Exercise: comparing formation energy, minimum optical phonon frequency, longitudinal speed of sound and maximum zone-centre phonon frequency without LO shift across crystals of three elements

Let us work through a set of 16 crystals of three elements. Their formation energy, minimum optical phonon frequency, longitudinal speed of sound and maximum zone-centre phonon frequency without LO shift were calculated with MACE 0.3.16 at the MACE-MPA-0 level and are listed below.

```
crystal	formation energy (eV/atom)	min. optical phonon at Γ (cm⁻¹)	longitudinal speed of sound (km/s)	max. phonon at Γ, no LO shift (cm⁻¹)
CsAgO (Cmcm)	-0.8521	25.8	2.66	488.67
Ge4SnPb3 (P-43m)	0.1996	30.8	2.68	163.78
Mg2CdPb (Pmm2)	-0.0547	42.3	2.71	180.99
ScInSe3 (Cm)	-1.0580	40.0	3.04	254.94
Na5In3O4 (Cmmm)	-1.0241	-94.5	4.29	387.12
CoPtGe2 (Pmn2_1)	-0.3407	62.4	4.52	260.78
CoCuPt2 (Pmmm)	-0.1158	81.9	4.54	204.73
MnCoPd2 (Pmmm)	-0.0690	105.3	5.13	200.82
ZrRuN (Pmn2_1)	-0.6436	85.6	5.21	348.65
Zn7CdO8 (Amm2)	-1.5036	56.7	5.48	521.06
NbWMo2 (P4/mmm)	-0.0946	145.0	6.21	258.49
Si3CO8 (C2)	-2.4309	54.1	6.23	1159.92
Mo2AsP (Pmn2_1)	-0.4438	121.3	6.71	344.51
ZrGeO4 (Pc)	-2.6222	89.0	6.78	721.93
TaMoC2 (P-3m1)	-0.1903	94.4	7.53	620.04
NbMo2Si6 (C222)	-0.5068	163.1	8.76	408.39
```

The longitudinal speed of sound ranges from 2.66 km/s for CsAgO up to 8.76 km/s for NbMo2Si6. In most rows, the longitudinal speed of sound is higher when the minimum optical phonon frequency is higher. This is a tendency rather than a strict rule.

A departure from this is found for MnCoPd2 and Si3CO8. Although the minimum optical phonon frequency of MnCoPd2 is higher (105.3 cm⁻¹ versus 54.1 cm⁻¹), its longitudinal speed of sound is lower (5.13 km/s versus 6.23 km/s). The 4 crystals that contain molybdenum have a mean longitudinal speed of sound of 7.30 km/s. For the others, the mean is 4.44 km/s. Look at the signs in the phonon table. Any negative entry is how an imaginary frequency is written, and an imaginary frequency tells us the structure is not stable in this form.